Change in volume per atom, substitution energy and density of states near the Fermi level of point defects in crystals that contain copper

The table below lists the change in volume per atom, substitution energy and density of states near the Fermi level of 10 point defects in crystals that contain copper, all calculated with PBEsol in GPAW 26.7.0.

| crystal | crystal structure | defect | change in volume (%) | substitution energy (eV) | DOS within 0.4 eV of the Fermi level (states/eV per atom) |
|---|---|---|---|---|---|
| Cu2SeBr | R3m | Cl-doped, cell of 28 atoms | -1.1 | -0.142 | 0.52 |
| CdCuGe | Ima2 | As-doped, cell of 24 atoms | 0.2 | -0.022 | 0.35 |
| CoCuSi4 | R-3m | Fe-doped, cell of 24 atoms | -0.2 | 0.073 | 0.29 |
| Al5Cu | P-3m1 | Mn-doped, cell of 24 atoms | -0.4 | 0.103 | 0.44 |
| Al2Cu | CdI2 type | Zn-doped, cell of 27 atoms | -0.7 | 0.203 | 0.27 |
| Cu3Ge | P-6m2 | As-doped, cell of 36 atoms | 0.4 | 0.212 | 0.33 |
| Cu3Se2 | Cmm2 | P-doped, cell of 30 atoms | -0.2 | 0.301 | 0.47 |
| Al4CuPt | I422 | Sn-doped, cell of 24 atoms | 1.9 | 0.450 | 0.36 |
| CuS2 | Pa-3 | Cl-doped, cell of 24 atoms | 0.9 | 0.531 | 0.47 |
| Cu | fcc | Mn-doped, cell of 27 atoms | 0.8 | 0.619 | 0.33 |

Across the table, the substitution energy was generally higher for crystals whose change in volume per atom was larger. As-doped CdCuGe did not follow this tendency. Its change in volume per atom was larger than that of Zn-doped Al2Cu (0.2 % against -0.7 %), yet its substitution energy was lower, at -0.022 eV against 0.203 eV. The largest change in volume per atom in the table was found for Sn-doped Al4CuPt (1.9 %), the smallest change in volume per atom for Cl-doped Cu2SeBr (-1.1 %). The defects were neutral, and their energies referred to atoms exchanged with the pure elements.